Here I collect 10 crystals that contain oxygen and give their mean nearest-neighbour distance, band gap and maximum zone-centre phonon frequency without LO shift, each calculated with PBE+D3(BJ) using the unnamed code.

```
crystal	structure	mean nearest-neighbour distance (Å)	band gap (eV)	max. phonon at Γ, no LO shift (cm⁻¹)
NbO2	CdI2 type	2.07	0.000	564.27
SnSb2O4	R-3m	2.34	0.000	346.66
TiWO4	P-6m2	2.02	0.000	727.41
WMoO4	Cm	2.03	0.813	711.35
KNbO3	P4mm	2.10	1.608	604.90
Bi2SCl2O	P-4m2	2.78	1.246	359.09
AgBiO2	R-3m	2.14	0.932	538.71
NiO2	P-3m1	1.88	0.844	635.46
MgO	P4/nmm	1.99	1.828	653.16
AlCuO2	P4/mmm	1.96	0.000	822.76
```

As far as this table goes, the band gap does not follow the maximum zone-centre phonon frequency without LO shift in any recognisable way.